This page gives calculated band gap, volume per atom and lattice parameter b for 6 crystals of space group P2/m. The calculations were done in CP2K at the PBE+D4 level.

```
crystal   band gap (eV)  volume per atom (Å³)  b (Å)
MgZnH4O4          2.938                 8.249   3.22
AlCuCl4           1.453                20.761   3.46
CaCdCl4           3.720                26.126   3.97
CaCdBr4           2.982                30.495   4.10
CaCdI4            2.292                37.477   4.33
BiSbTe3           0.000                33.021   4.36
```

There is a rough trend that the volume per atom is larger where the lattice parameter b is larger. BiSbTe3 and CaCdI4 go the other way. Although the lattice parameter b of BiSbTe3 (4.36 Å) is larger than that of CaCdI4 (4.33 Å), the volume per atom of BiSbTe3 (33.021 Å³) is smaller than that of CaCdI4 (37.477 Å³). The mean lattice parameter b is 4.13 Å for the 3 crystals that contain calcium and 3.68 Å for all other crystals in the table. In terms of lattice parameter b, MgZnH4O4 sits at the low end with 3.22 Å and BiSbTe3 at the high end with 4.36 Å.

Measured band gaps are usually larger than those from PBE+D4.